# Calculated formation energy, density and mean nearest-neighbour distance of crystals of three elements

This table collects calculated formation energy, density and mean nearest-neighbour distance for 16 crystals of three elements. The calculations were carried out in UPET with PET-MAD-S 1.6+D3(BJ).

| crystal | structure | formation energy (eV/atom) | density (g/cm³) | mean nearest-neighbour distance (Å) |
|---|---|---|---|---|
| Cs2SnCl6 | Fm-3m | -1.8745 | 3.605 | 2.72 |
| TaRuSb | half-Heusler | -0.4631 | 11.724 | 2.65 |
| Zn3BeS4 | P3m1 | -1.0814 | 3.838 | 2.23 |
| InAlSb2 | F-43m | -0.1999 | 5.059 | 2.70 |
| CuInS2 | P3m1 | -0.6118 | 4.827 | 2.34 |
| CuInS2 | I-42d | -0.6905 | 4.826 | 2.34 |
| SrPbCl4 | P4/nmm | -2.0355 | 4.440 | 2.82 |
| Ga3InN4 | Cm | -0.5403 | 6.444 | 1.96 |
| Cd2BrCl3 | P3m1 | -1.3717 | 4.436 | 2.67 |
| Al4Se3S | P-6m2 | -0.8638 | 3.250 | 2.41 |
| Ga5InAs6 | P3m1 | -0.4016 | 5.403 | 2.46 |
| AgGaS2 | I-42d | -0.6925 | 4.743 | 2.34 |
| Ga2In3Sb5 | Cm | -0.1974 | 5.684 | 2.71 |
| ZnCd3S4 | P-43m | -0.8994 | 4.710 | 2.41 |
| SrCaF4 | R-3m | -4.2954 | 3.832 | 2.38 |
| ScInN2 | Pna2_1 | -1.0652 | 5.268 | 2.11 |

- The density ranges from 3.250 g/cm³ for Al4Se3S up to 11.724 g/cm³ for TaRuSb.
- Broadly speaking, the density and the formation energy rise together, though there are some exceptions.
- One exception concerns SrPbCl4 and Al4Se3S. The density is higher for SrPbCl4 (4.440 g/cm³) than for Al4Se3S (3.250 g/cm³), while the formation energy of SrPbCl4, at -2.0355 eV/atom, is lower than that of Al4Se3S, at -0.8638 eV/atom.
- Another case that does not fit is Ga3InN4 against InAlSb2. Although Ga3InN4 has the higher density, at 6.444 g/cm³ rather than 5.059 g/cm³, its formation energy of -0.5403 eV/atom is lower than the -0.1999 eV/atom calculated for InAlSb2.
- Although the density of Zn3BeS4 (3.838 g/cm³) is very close to that of SrCaF4 (3.832 g/cm³), the formation energy is quite different: -1.0814 eV/atom against -4.2954 eV/atom.